This covers 16 crystals that contain oxygen. For each one the table gives mean nearest-neighbour distance, effective electron mass, density and minimum direct gap, calculated with r2SCAN+D3(BJ) in the unnamed code.

| crystal | structure | mean nearest-neighbour distance (Å) | electron mass (mₑ) | density (g/cm³) | minimum direct gap (eV) |
|---|---|---|---|---|---|
| Li2SO4 | P2_1/c | 1.598 | 0.63 | 2.295 | 7.07 |
| YAl3O6 | R3 | 1.898 | 0.48 | 4.644 | 5.94 |
| HfGeO4 | P6_3mc | 1.763 | 0.69 | 3.474 | 5.20 |
| HfZnO3 | R-3 | 2.028 | 0.41 | 8.483 | 4.93 |
| LaLuAl2O6 | P-3m1 | 1.934 | 0.40 | 6.275 | 4.41 |
| FeC5O5 | C2/c | 1.201 | 3.87 | 1.966 | 3.91 |
| NaHf2HO5 | Cm | 1.803 | 0.64 | 6.793 | 3.49 |
| H2C10SO2F4 | P-1 | 1.309 | 1.07 | 1.979 | 3.40 |
| BiBrO | Pnma | 2.460 | 0.59 | 7.730 | 3.32 |
| LiAsO2 | P3m1 | 1.912 | 1.14 | 3.680 | 2.71 |
| Na2La2Ti3O10 | I4/mmm | 1.996 | 0.63 | 4.994 | 2.71 |
| SnO2 | P6_222 | 1.923 | 0.37 | 3.699 | 2.70 |
| Au2C2SN2O | Pm | 1.447 | 0.91 | 5.833 | 2.21 |
| AlInCu2O4 | P-3m1 | 1.891 | 0.56 | 5.946 | 1.86 |
| TiCd2SiO6 | Fm-3m | 1.950 | 0.25 | 6.554 | 1.31 |
| La2ReO5 | P4/n | 2.090 | 1.17 | 7.764 | 1.16 |

FeC5O5 has the lowest density here, 1.966 g/cm³. At the other end is HfZnO3, with 8.483 g/cm³. If you sort by mean nearest-neighbour distance, the density mostly rises along with it. A larger mean nearest-neighbour distance tends to mean a higher density. It doesn't hold for every pair. Na2La2Ti3O10 has a mean nearest-neighbour distance of 1.996 Å and NaHf2HO5 one of 1.803 Å. Still, the density of Na2La2Ti3O10 (4.994 g/cm³) is lower than that of NaHf2HO5 (6.793 g/cm³). The mean nearest-neighbour distance is almost equal for HfZnO3 (2.028 Å) and Na2La2Ti3O10 (1.996 Å). The density is not. It is 8.483 g/cm³ for HfZnO3 and 4.994 g/cm³ for Na2La2Ti3O10. Group the crystals by whether they contain carbon. The 3 that do have a mean density of 3.259 g/cm³. The others come to 5.564 g/cm³.